Results for films that contain strontium: electron affinity, minimum direct gap and ionisation energy

Calculated values of electron affinity, minimum direct gap and ionisation energy are reported here for 9 films that contain strontium. All calculations used HISS as implemented in the unnamed plane-wave code. The geometries were taken from a previous relaxation with PBEsol.

```json
[
  {"crystal": "Sr2SO3(100)", "crystal structure": "–", "film": "10 Å, S at the surface", "electron affinity (eV)": 2.459, "minimum direct gap (eV)": 3.927, "ionisation energy (eV)": 6.4},
  {"crystal": "Sr2SeO3(100)", "crystal structure": "–", "film": "10 Å, Se at the surface", "electron affinity (eV)": 2.868, "minimum direct gap (eV)": 3.230, "ionisation energy (eV)": 6.1},
  {"crystal": "SrO2(100)", "crystal structure": "–", "film": "10 Å, O at the surface", "electron affinity (eV)": 1.012, "minimum direct gap (eV)": 4.844, "ionisation energy (eV)": 5.8},
  {"crystal": "BaSrCu2O3(100)", "crystal structure": "–", "film": "13 Å, Sr at the surface", "electron affinity (eV)": 1.665, "minimum direct gap (eV)": 3.803, "ionisation energy (eV)": 5.4},
  {"crystal": "Ba6Sr5Pb4S15(100)", "crystal structure": "–", "film": "11 Å, Pb at the surface", "electron affinity (eV)": 3.508, "minimum direct gap (eV)": 1.810, "ionisation energy (eV)": 5.3},
  {"crystal": "Ba6Sr5Ca4S15(100)", "crystal structure": "–", "film": "11 Å, Ca at the surface", "electron affinity (eV)": 2.209, "minimum direct gap (eV)": 2.956, "ionisation energy (eV)": 5.2},
  {"crystal": "Ba2SrS3(100)", "crystal structure": "–", "film": "11 Å, Ba at the surface", "electron affinity (eV)": 1.567, "minimum direct gap (eV)": 3.009, "ionisation energy (eV)": 4.6},
  {"crystal": "Ra4Ba6Sr5S15(100)", "crystal structure": "–", "film": "11 Å, Ra at the surface", "electron affinity (eV)": 1.422, "minimum direct gap (eV)": 2.965, "ionisation energy (eV)": 4.4},
  {"crystal": "Sr2ZnAsP(100)", "crystal structure": "Cmc2_1", "film": "8.4 Å", "electron affinity (eV)": 2.168, "minimum direct gap (eV)": 1.388, "ionisation energy (eV)": 3.6}
]
```

Where the minimum direct gap is larger, the ionisation energy is usually higher too. Compared with Ba6Sr5Pb4S15(100), Ba2SrS3(100) has a larger minimum direct gap (3.009 eV against 1.810 eV) but a lower ionisation energy (4.6 eV against 5.3 eV), contrary to the tendency. The mean minimum direct gap is 3.951 eV among the 4 crystals that contain oxygen and 2.426 eV among the rest.